Calculated maximum atomic spin moment and gap between filled and empty levels for point defects in crystals that contain nitrogen

The following table holds calculated values of the maximum atomic spin moment and gap between filled and empty levels for 13 point defects in crystals that contain nitrogen. The calculations were done with r2SCAN in VASP. All structures used here had first been relaxed with LDA.

```
crystal    crystal structure                                                                defect  max. spin moment of an atom (μB)  gap between filled and empty levels (eV)
Ga2InN3                 P3m1                                            Fe-doped, cell of 24 atoms                               3.9                                      0.68
Ge3N4                  Fd-3m                                             V-doped, cell of 28 atoms                               1.0                                      0.10
Si3N4                 P6_3/m                                          Si vacancy, cell of 27 atoms                               0.7                                      0.00
Si3Ge3N8                  R3                                          Ge vacancy, cell of 27 atoms                               0.6                                      0.38
Al7GaN8                   Cm                            Al vacancy (site 6 of 7), cell of 31 atoms                               0.5                                      0.48
Si5GeN8                  I-4                            Si vacancy (site 2 of 2), cell of 55 atoms                               0.5                                      1.02
NaCNO                    R3m                                            Hg-doped, cell of 32 atoms                               0.4                                      0.39
Mg2SiSnN4                I-4                                      N interstitial, cell of 33 atoms                               0.4                                      1.43
GaAlN2                  P3m1                                      H interstitial, cell of 37 atoms                               0.3                                      0.10
ScAlN2                   R3m                                            Si-doped, cell of 28 atoms                               0.2                                      0.90
SiGeN2O                   Cm                   N vacancy (next to 2 Ge and 1 Si), cell of 29 atoms                               0.2                                      0.79
Si2GeN4                  R3m                                            In-doped, cell of 28 atoms                               0.2                                      0.00
AlBN2                  P-4m2  N vacancy, −1.2% biaxial strain in the (001) plane, cell of 63 atoms                               0.2                                      0.89
```

In this table, the gap between filled and empty levels does not follow the maximum atomic spin moment in any clear way.